Elastic constant C33 and volume per atom across a set of crystals that contain tin

The table below collects the elastic constant C33 and volume per atom of 20 crystals that contain tin, all of them calculated with MACE-MPA-0+D3(BJ) in MACE.

| crystal | structure | C33 (GPa) | volume per atom (Å³) |
|---|---|---|---|
| ZnSnSe2 | R3m | 43 | 26.758 |
| Sn3Se2S4 | P3m1 | 35 | 23.524 |
| Sn4SeS7 | P3m1 | 35 | 22.593 |
| TiSn4S10 | P-3m1 | 44 | 21.465 |
| TiSnS4 | P3m1 | 52 | 20.620 |
| MgSn5O6 | P4mm | 47 | 17.869 |
| LaTaSn2O6 | R-3 | 113 | 15.524 |
| Sr2HfSnO6 | P4/m | 323 | 13.559 |
| In2CdSnO6 | P-3m1 | 220 | 13.483 |
| TiSnPb2O6 | P4mm | 129 | 13.400 |
| Sc2CdSnO6 | P-6m2 | 147 | 13.326 |
| TiSnPb2O6 | P4/mmm | 279 | 12.995 |
| Ca2TiSnO6 | P4/mmm | 329 | 12.359 |
| Cd2GeSnO6 | R3 | 200 | 11.504 |
| Si4SnC5 | P3m1 | 433 | 11.397 |
| Mg2TiSnO6 | R3 | 236 | 10.961 |
| Hf2TiSnO8 | I-42m | 313 | 10.916 |
| Li2SnTeO6 | R3 | 248 | 10.492 |
| HfGe2SnO8 | I-4 | 270 | 10.459 |
| SiGeSn2O8 | I-4 | 228 | 10.223 |

Comparing the volume per atom with the elastic constant C33, one finds that a larger volume per atom goes with a lower elastic constant C33 in most of the table. Compare Ca2TiSnO6 and SiGeSn2O8. Although the volume per atom of Ca2TiSnO6 is larger (12.359 Å³ against 10.223 Å³), its elastic constant C33 (329 GPa) is higher than the 228 GPa of SiGeSn2O8. Sr2HfSnO6 and TiSnPb2O6 (P4mm) have nearly the same volume per atom, 13.559 Å³ and 13.400 Å³, but their elastic constants C33 differ clearly, at 323 GPa and 129 GPa. Among the 4 crystals that contain sulfur, the elastic constant C33 is 42 GPa on average, while the remaining crystals give a mean of 222 GPa.